For 11 crystals with the wurtzite structure, the table lists lattice parameter c, band gap and mean nearest-neighbour distance as calculated at the SCAN level in VASP 6.6.1. The mean atomic mass column comes from the formula alone, not from the calculations.

```json
[
  {"crystal": "InSb", "c (Å)": 7.57, "band gap (eV)": 0.000, "mean atomic mass (u)": 118, "mean nearest-neighbour distance (Å)": 2.82},
  {"crystal": "YSe", "c (Å)": 8.17, "band gap (eV)": 0.000, "mean atomic mass (u)": 84, "mean nearest-neighbour distance (Å)": 2.77},
  {"crystal": "AlSb", "c (Å)": 7.17, "band gap (eV)": 1.268, "mean atomic mass (u)": 74, "mean nearest-neighbour distance (Å)": 2.67},
  {"crystal": "GeSn", "c (Å)": 7.12, "band gap (eV)": 0.000, "mean atomic mass (u)": 96, "mean nearest-neighbour distance (Å)": 2.65},
  {"crystal": "CdSe", "c (Å)": 7.07, "band gap (eV)": 0.989, "mean atomic mass (u)": 96, "mean nearest-neighbour distance (Å)": 2.65},
  {"crystal": "GaSb", "c (Å)": 7.13, "band gap (eV)": 0.000, "mean atomic mass (u)": 96, "mean nearest-neighbour distance (Å)": 2.65},
  {"crystal": "AlAs", "c (Å)": 6.58, "band gap (eV)": 2.041, "mean atomic mass (u)": 51, "mean nearest-neighbour distance (Å)": 2.45},
  {"crystal": "AlP", "c (Å)": 6.34, "band gap (eV)": 2.297, "mean atomic mass (u)": 29, "mean nearest-neighbour distance (Å)": 2.36},
  {"crystal": "WN", "c (Å)": 6.46, "band gap (eV)": 0.000, "mean atomic mass (u)": 99, "mean nearest-neighbour distance (Å)": 2.00},
  {"crystal": "AlN", "c (Å)": 4.97, "band gap (eV)": 4.946, "mean atomic mass (u)": 20, "mean nearest-neighbour distance (Å)": 1.88},
  {"crystal": "VN", "c (Å)": 5.49, "band gap (eV)": 0.000, "mean atomic mass (u)": 32, "mean nearest-neighbour distance (Å)": 1.86}
]
```

Crystals with a larger lattice parameter c mostly have a larger mean nearest-neighbour distance as well. YSe goes against this. Its lattice parameter c is larger than that of InSb (8.17 Å against 7.57 Å), yet its mean nearest-neighbour distance is smaller (2.77 Å against 2.82 Å).

The mean nearest-neighbour distance is largest for InSb and smallest for VN. Replacing one element by the next in its group raises the mean nearest-neighbour distance at every step (AlN 1.88 Å, AlP 2.36 Å, AlAs 2.45 Å, AlSb 2.67 Å).